**Crystals of space group P-62m: calculated elastic constant C13 and mean nearest-neighbour distance**

This table holds the elastic constant C13 and mean nearest-neighbour distance that I calculated for 15 crystals of space group P-62m. The calculations were done with PET-OMat-S in UPET 0.3.1.

| crystal | C13 (GPa) | mean nearest-neighbour distance (Å) |
|---|---|---|
| VNiSi | 145 | 2.363 |
| CrGaP | 85 | 2.431 |
| K5LiSe3 | 1 | 2.954 |
| Ti6Sn2B | 81 | 2.556 |
| MgCuP | 56 | 2.500 |
| VPdSi | 132 | 2.477 |
| CaLiP | 26 | 2.763 |
| VPtSi | 132 | 2.451 |
| Li6Si2B | 1 | 2.459 |
| CoRhAs | 118 | 2.416 |
| TaP | 123 | 2.435 |
| Y3Te3N | 24 | 2.586 |
| CrFeCo2P2 | 119 | 2.227 |
| Hf3As2S3 | 30 | 2.586 |
| ZrRuC | 161 | 2.386 |

As a rule, the elastic constant C13 is lower where the mean nearest-neighbour distance is larger, though not in every case. This does not hold for VPdSi and CrGaP. Although VPdSi has the larger mean nearest-neighbour distance (2.477 Å against 2.431 Å), its elastic constant C13 of 132 GPa is higher than that of CrGaP, 85 GPa. The 3 crystals that contain lithium have a mean elastic constant C13 of 9 GPa. The others have a mean of 100 GPa.